Band gap, effective hole mass and effective electron mass of crystals of space group I-4

GPAW with local orbitals calculations with PBEsol gave the band gap, effective hole mass and effective electron mass of the 6 crystals of space group I-4 set out in the table. These runs used structures relaxed previously with r2SCAN. Band gaps calculated with PBEsol are usually smaller than measured ones.

```
crystal     band gap (eV)  hole mass (mₑ)  electron mass (mₑ)
InAsS4              1.844             0.9                 0.9
LiGa2CuSe4          0.884             0.4                 0.1
Be2SiGeP4           0.839             0.3                 0.3
Be2SiSnAs4          0.655             0.2                 0.3
AlAgSnTe4           0.651             0.2                 0.4
Be2SiGeAs4          0.600             0.2                 0.3
```

By and large, the band gap rises with the effective hole mass. Crystals whose effective hole mass is larger tend to have a band gap that is larger. The largest band gap in the table belongs to InAsS4 (1.844 eV), and the smallest to Be2SiGeAs4 (0.600 eV). Taking only the 3 crystals that contain beryllium gives a mean band gap of 0.698 eV. The rest of the table gives 1.126 eV.